# Table of band gaps for crystals with the half-Heusler structure

For 6 crystals with the half-Heusler structure I calculated the band gaps with PBE, using CP2K. The results are in the table below. Before these calculations, the structures had been relaxed with r2SCAN. I took the mean atomic mass straight from the formula, not from the calculations.

| crystal | band gap (eV) | mean atomic mass (u) |
|---|---|---|
| LiMgAs | 1.63 | 35.4 |
| ScNiSb | 0.29 | 75.1 |
| ZrCoBi | 1.00 | 119.7 |
| ScAuSn | 0.19 | 120.2 |
| YPtSb | 0.28 | 135.2 |
| YPtBi | 0.00 | 164.3 |

Crystals with a larger band gap mostly have a lower mean atomic mass, though not in every case. One exception is ZrCoBi: its band gap is larger than that of ScNiSb (1.00 eV against 0.29 eV), yet its mean atomic mass is higher (119.7 u against 75.1 u). The largest band gap in the table belongs to LiMgAs (1.63 eV), the smallest to YPtBi (0.00 eV). Compared with measured band gaps, those from PBE are usually smaller.